# Density and mean nearest-neighbour distance of crystals of space group Pm

Here we have calculated the density and mean nearest-neighbour distance for 7 crystals of space group Pm, using PET-OMAD-S as the method and UPET 0.3.1 as the program, and collected the results in a table. The values of mean atomic mass are not outcomes of the calculations but follow from the formula of each crystal.

```
crystal      mean atomic mass (u)  density (g/cm³)  mean nearest-neighbour distance (Å)
Ni2Ir2SiGe3                    93           11.159                                 2.37
HfSi4GeN8                      34            4.785                                 1.76
Si3SnPbC3                      56            5.930                                 2.04
AlGa3AsN3                      44            5.429                                 2.00
Zn2Hg2Te3S                    118            6.822                                 2.57
Al5GaAs5P                      51            3.763                                 2.43
Ga3InN4                        48            6.382                                 1.96
```

Reading down the column, we find that the mean nearest-neighbour distance is largest for Zn2Hg2Te3S, at 2.57 Å, and smallest for HfSi4GeN8, at 1.76 Å. The mean nearest-neighbour distance and the mean atomic mass generally go up together here: where the mean nearest-neighbour distance is larger, the mean atomic mass is usually higher too. We should not expect the rule to hold for every pair. For AlGa3AsN3 and Ga3InN4, the mean nearest-neighbour distance values are 2.00 Å and 1.96 Å, so AlGa3AsN3 has the larger one, but the mean atomic mass values are 44 u and 48 u, and the mean atomic mass of AlGa3AsN3 is lower.